We calculated the mean nearest-neighbour distance and surface energy of 8 films that contain zirconium with PBE, using Quantum ESPRESSO. The results are given in the table.

| crystal | crystal structure | film | mean nearest-neighbour distance (Å) | surface energy (J/m²) |
|---|---|---|---|---|
| Zr2Ag(001) | I4/mmm | 12.1 Å | 3.01 | 2.3 |
| CaZrBi2(11-20) | R-3m | 4.3 Å | 2.98 | 0.6 |
| ZrGeTe4(110) | Cmc2_1 | 11.5 Å | 2.75 | 0.5 |
| ZrTiGe2(11-20) | R-3m | 5.7 Å | 2.59 | 1.7 |
| ScZr3Si4(100) | Imm2 | 5.7 Å | 2.56 | 2.1 |
| ZrTiSi2(100) | Pmn2_1 | 9.3 Å | 2.51 | 1.8 |
| ZrNiSi2(010) | Pmn2_1 | 5.7 Å | 2.43 | 2.0 |
| ZrHf2CN2(001) | I4/mmm | 20.8 Å | 2.26 | 1.3 |

Zr2Ag(001) has the highest surface energy, at 2.3 J/m², and ZrGeTe4(110) the lowest, at 0.5 J/m². No clear relation between the mean nearest-neighbour distance and the surface energy is apparent in these data. With almost equal mean nearest-neighbour distances (3.01 Å and 2.98 Å), Zr2Ag(001) and CaZrBi2(11-20) still differ in surface energy: 2.3 J/m² against 0.6 J/m².